For 6 crystals that contain chlorine, the maximum atomic spin moment and band gap below were calculated with PBE0 in the unnamed plane-wave code. Before these calculations, each structure was relaxed with rVV10. Unlike the other columns, the mean atomic mass follows directly from the formula.

| crystal | max. spin moment of an atom (μB) | band gap (eV) | mean atomic mass (u) |
|---|---|---|---|
| MnCl3 (P3_212) | 3.739 | 2.285 | 40 |
| TiFeCl6 (R3) | 3.602 | 2.541 | 40 |
| CrCl3 (P3_212) | 2.786 | 4.674 | 40 |
| VCl3 (R-3) | 1.860 | 0.000 | 39 |
| CdNiCl4 (C2/m) | 1.705 | 5.113 | 52 |
| TiGaCl6 (R3) | 0.807 | 2.879 | 41 |

CdNiCl4 has the largest band gap in the table (5.113 eV), and VCl3 has the smallest (0.000 eV). Where the mean atomic mass is higher, the band gap is mostly larger as well. Compare TiGaCl6 and CrCl3: the mean atomic mass is 41 u against 40 u, the band gap 2.879 eV against 4.674 eV, so TiGaCl6 combines a higher mean atomic mass with a band gap that is smaller.